# Lattice parameter c, volume per atom and band gap results for crystals of space group R-3m that contain silver

This record gives calculated lattice parameter c, volume per atom and band gap for 6 crystals of space group R-3m that contain silver. The calculations were run in VASP 6.6.1 with r2SCAN+D3(BJ).

| crystal | c (Å) | volume per atom (Å³) | band gap (eV) |
|---|---|---|---|
| TlAgO2 | 19.189 | 16.126 | 0.00 |
| Ag | 21.144 | 16.923 | 0.00 |
| LaAgO2 | 18.401 | 19.173 | 3.34 |
| AlAgO2 | 18.329 | 10.870 | 1.90 |
| GaAgO2 | 18.587 | 11.891 | 1.10 |
| LiAgCl2 | 18.857 | 18.543 | 3.13 |

In most cases, the crystals with the larger band gap showed the smaller lattice parameter c. LaAgO2 and AlAgO2 went against this trend. LaAgO2 had the larger band gap of the two (3.34 eV against 1.90 eV), yet its lattice parameter c was larger: 18.401 Å against 18.329 Å.